This table gathers calculated values of the electron affinity, ionisation energy and minimum direct gap for 6 films that contain oxygen. All of them come from PBE+D3 calculations run in SIESTA. Before these calculations, the crystal structures had been relaxed with a different method, PBEsol.

```
crystal           crystal structure    film  electron affinity (eV)  ionisation energy (eV)  minimum direct gap (eV)
SiO2(110)                    rutile   8.9 Å                     4.4                    7.72                      3.4
MgZn2CdO4(11-20)               P3m1   5.0 Å                     3.7                    5.50                      1.8
Mg4CdO5(010)                   Immm   6.5 Å                     2.5                    4.79                      2.3
MgSiO3(001)                    C2/c   4.9 Å                     2.2                    5.62                      3.4
MgO(001)                  rock salt  12.6 Å                     1.0                    5.07                      4.0
Sr2Ca2Bi2O(100)                Imm2   4.8 Å                     0.9                    1.97                      1.1
```

Comparing the columns shows that a higher ionisation energy mostly accompanies a larger electron affinity, even if the pattern has exceptions. The comparison between MgZn2CdO4(11-20) and MgSiO3(001) departs from this pattern, since MgZn2CdO4(11-20) has the larger electron affinity, 3.7 eV against 2.2 eV, while its ionisation energy is lower, 5.50 eV against 5.62 eV. Of the crystals in the table, SiO2(110) has the highest ionisation energy, at 7.72 eV, and Sr2Ca2Bi2O(100) the lowest ionisation energy, at 1.97 eV.